**Band gaps calculated for crystals that contain tin**

For 6 crystals that contain tin, the band gaps were obtained from SCAN calculations in VASP and are collected in the following table. The atomic positions and cell parameters had been optimized with PBEsol before these calculations were performed. No calculation is involved in the mean atomic mass, which is fixed by the formula of each compound.

```
crystal	structure	band gap (eV)	mean atomic mass (u)
Si4SnC5	R3m	1.0	29.11
SiGeSn2Te8	P-42m	0.0	113.24
Si6Ge7Sn	R3	0.8	56.83
Sn2SbAs	P4/mmm	0.0	108.53
Cr2Pt2SnSb	R3m	0.0	122.44
Sr2SnO4	I4/mmm	3.5	51.14
```

A larger band gap is generally accompanied by a lower mean atomic mass, although the trend is not strict. This tendency does not hold for Sr2SnO4 and Si4SnC5. Although Sr2SnO4 has the larger band gap of the two (3.5 eV against 1.0 eV), its mean atomic mass, 51.14 u, is higher than that of Si4SnC5, 29.11 u.